This section reports calculated birefringence, refractive index and band gap for 9 crystals of space group P4/mbm. All values were obtained with PBE as implemented in VASP.

```
crystal    birefringence, extraordinary less ordinary index  long-wavelength refractive index  band gap (eV)
RbAlF4                                               -0.012                              1.43           6.92
RbScF4                                                0.013                              1.48           6.05
RbBF4                                                -0.059                              1.52           6.00
KSrBr3                                                0.008                              1.65           3.97
K3TiF7                                                0.017                              1.47           3.19
Sr2ZrSnO6                                             0.033                              2.11           2.70
Sr2HfSnO6                                             0.037                              2.08           2.67
LiTaO3                                                0.000                              2.32           2.39
NaTaO3                                                0.004                              2.30           2.29
```

Across the table, the refractive index tends to decrease as the band gap increases, though not in every case. Not every pair follows the trend, however. RbBF4 has a larger band gap than K3TiF7, with 6.00 eV compared with 3.19 eV, but its refractive index of 1.52 is higher than the 1.47 of K3TiF7.

The 3 crystals that contain rubidium have a mean band gap of 6.32 eV, compared with 2.87 eV for the remaining ones. The band gap ranges from 2.29 eV for NaTaO3 to 6.92 eV for RbAlF4.

Calculations with PBE commonly underestimate band gaps relative to measurement.